### Calculated formation energies of crystals of three elements

We begin with a table of 18 crystals of three elements and their formation energies. The values come from calculations with PBE, carried out in GPAW 26.7.0. Unlike the other columns, the mean atomic mass does not come from the calculations but from the formula of each crystal.

| crystal | structure | mean atomic mass (u) | formation energy (eV/atom) |
|---|---|---|---|
| HfSi7C8 | P3m1 | 29.45 | −0.16 |
| MnFeB2 | Pmn2_1 | 33.10 | −0.43 |
| KNa3Se2 | C2/m | 44.34 | −1.01 |
| TaSbO5 | Pm | 54.67 | −1.99 |
| NbAlFe2 | Heusler | 57.89 | −0.40 |
| BaSnS3 | R3m | 70.44 | −0.70 |
| BaFe2As2 | I4/mmm | 79.77 | −0.54 |
| Al2GaSb3 | Cm | 81.49 | −0.17 |
| CuPt2O3 | I4/mmm | 83.62 | 0.20 |
| Ga2SbAs | P3m1 | 84.03 | −0.22 |
| Hf4Ni7Ge6 | Im-3m | 91.80 | −0.58 |
| KHgBr3 | R-3c | 95.88 | −1.06 |
| ZrNbRu2 | P4/mmm | 96.57 | −0.41 |
| Ta2CO | P-6m2 | 97.48 | −1.12 |
| TiCu4W3 | I4mm | 106.70 | 0.25 |
| Pb4TeS3 | Cc | 131.57 | −0.49 |
| InAuSn | C2/m | 143.50 | −0.12 |
| KAu4Sn2 | I4/mcm | 152.06 | −0.26 |

The formation energy ranges from −1.99 eV/atom for TaSbO5 to 0.25 eV/atom for TiCu4W3. If we compare the mean atomic mass with the formation energy, no clear pattern appears in this set of crystals. Among the crystals, 3 contain oxygen. Their mean formation energy is −0.97 eV/atom, against −0.42 eV/atom for the other crystals.